We calculated densities of states near the Fermi level for 10 crystals of space group P3m1 with LDA+SOC in VASP, and the results are collected in the table below. The geometries were taken as relaxed with r2SCAN, a different method from the one used for these results. Mean atomic mass is listed for reference only. It comes from the formula, not from the calculations.

| crystal | DOS within 0.2 eV of the Fermi level (states/eV per atom) | mean atomic mass (u) |
|---|---|---|
| Nb4MoCN4 | 0.24 | 53.6 |
| HfMo2SiC4 | 0.23 | 55.8 |
| VMo2SiC4 | 0.43 | 39.9 |
| TaMo2SiC4 | 0.27 | 56.1 |
| Ti3Cu5Mo2 | 0.99 | 65.3 |
| Ti3Ta2Cu5 | 1.00 | 82.3 |
| HfCuN2 | 0.89 | 67.5 |
| TaNb4CN4 | 0.32 | 62.1 |
| HfMnN2 | 0.80 | 65.4 |
| TiMo2SiC4 | 0.26 | 39.5 |

For density of states near the Fermi level, the range runs from 0.23 states/eV per atom for HfMo2SiC4 up to 1.00 states/eV per atom for Ti3Ta2Cu5. Sorting by density of states near the Fermi level mostly sorts by mean atomic mass as well: crystals with a higher density of states near the Fermi level generally show a higher mean atomic mass. VMo2SiC4 goes against this: its density of states near the Fermi level is higher than that of HfMo2SiC4 (0.43 states/eV per atom against 0.23 states/eV per atom), yet its mean atomic mass is lower (39.9 u against 55.8 u). Crystals that contain carbon (6 of them) average 0.29 states/eV per atom in density of states near the Fermi level, compared with 0.92 states/eV per atom for the remainder.